The table lists the calculated Poisson's ratio and band gap of 8 crystals that contain oxygen, obtained with PBE+D3(BJ) in VASP 6.6.1.

| crystal | structure | Poisson's ratio | band gap (eV) |
|---|---|---|---|
| SnO2 | P4_2/mnm | 0.30 | 0.8 |
| SnO | P4/nmm | 0.24 | 0.0 |
| SrMgO2 | P4/mmm | 0.23 | 1.8 |
| CdO | zinc blende | 0.43 | 0.0 |
| SrO | rock salt | 0.23 | 3.3 |
| SiO2 | P3_221 | 0.09 | 5.8 |
| ScInO3 | P3m1 | 0.37 | 1.2 |
| Sr3MgO4 | Pm-3m | 0.23 | 2.0 |

In general, the Poisson's ratio is lower for crystals whose band gap is larger. Compared with SnO, ScInO3 has the larger band gap (1.2 eV against 0.0 eV), yet its Poisson's ratio is higher, at 0.37 against 0.24.